The table below lists the mean nearest-neighbour distance and surface energy of 10 films with (11-20) faces, as calculated with r2SCAN in VASP.

```
crystal            crystal structure   film  mean nearest-neighbour distance (Å)  surface energy (J/m²)
CuIr(11-20)                     R-3m  8.0 Å                                2.555                  2.474
Cd2HgS3(11-20)                  P3m1  8.3 Å                                2.486                  0.368
Al2Cu(11-20)               CdI2 type  5.7 Å                                2.465                  1.161
PbS(11-20)                    P6_3mc  6.2 Å                                2.610                  0.441
AlGa2Sb2As(11-20)               P3m1  4.2 Å                                2.507                  0.473
Hf2TiCN2(11-20)                 P3m1  4.7 Å                                2.114                  3.442
ZrHfSe4(11-20)                  R-3m  9.9 Å                                2.619                 −0.302
MgCd2Te2Se(11-20)               P3m1  8.9 Å                                2.674                  0.295
Al2GaIn2P5(11-20)                R3m  8.0 Å                                2.372                  0.807
Zr2CS(11-20)                P6_3/mmc  8.5 Å                                2.334                  2.347
```

Of the crystals listed, MgCd2Te2Se(11-20) has the largest mean nearest-neighbour distance, at 2.674 Å, and Hf2TiCN2(11-20) the smallest mean nearest-neighbour distance, at 2.114 Å. A larger mean nearest-neighbour distance is, for the most part, accompanied by a lower surface energy. CuIr(11-20) departs from this trend. Its mean nearest-neighbour distance is larger than that of Al2GaIn2P5(11-20) (2.555 Å against 2.372 Å), yet its surface energy is higher (2.474 J/m² against 0.807 J/m²).